## Computed maximum shift of a host atom and outward shift of the neighbours across point defects in crystals that contain selenium

Calculated with Stillinger-Weber in LAMMPS 22 Jul 2025, the maximum shift of a host atom and outward shift of the neighbours of 13 point defects in crystals that contain selenium are collected in the table below.

| crystal | crystal structure | defect | max. shift of a host atom (Å) | mean outward shift of neighbours (Å) |
|---|---|---|---|---|
| CdHg2Se3 | P3m1 | Hg-on-Se antisite (next to 4 Hg), cell of 24 atoms | 0.426 | 0.3 |
| Zn3HgTe2Se2 | Pmm2 | Zn-on-Hg antisite, cell of 32 atoms | 0.116 | -0.1 |
| Cd5Se2S3 | R3m | Se vacancy (site 2 of 2), cell of 29 atoms | 0.064 | 0.0 |
| ZnHgSe2 | R3m | Hg-on-Zn antisite, cell of 28 atoms | 0.133 | 0.1 |
| ZnCdSeS | P3m1 | Cd vacancy, cell of 35 atoms | 0.457 | -0.3 |
| Zn6TeSeS4 | P3m1 | Te-on-S antisite (site 4 of 4), cell of 36 atoms | 0.224 | 0.2 |
| Cd7Se2S5 | R3m | Se-on-S antisite (site 1 of 5), cell of 42 atoms | 0.061 | 0.1 |
| Zn2CdSe3 | P3m1 | Zn vacancy (site 2 of 2), cell of 23 atoms | 0.421 | -0.4 |
| Cd2HgSe3 | P3m1 | Cd-on-Hg antisite, cell of 24 atoms | 0.012 | 0.0 |
| Zn3Hg2SeS4 | R3m | S vacancy (site 2 of 4), cell of 29 atoms | 0.112 | -0.1 |
| Zn5Se2S3 | R3m | S vacancy (site 2 of 3), cell of 29 atoms | 0.049 | 0.0 |
| Zn3Hg3Te5Se | P3m1 | Te vacancy (site 4 of 5), cell of 35 atoms | 0.157 | -0.1 |
| Cd4SeS3 | P3m1 | Se-on-S antisite (site 2 of 3), cell of 32 atoms | 0.060 | 0.1 |

At the top of the maximum shift of a host atom range sits the Cd vacancy in ZnCdSeS with 0.457 Å. At the bottom is the Cd-on-Hg antisite in Cd2HgSe3 with 0.012 Å. No clear relation between maximum shift of a host atom and outward shift of the neighbours shows up in this table.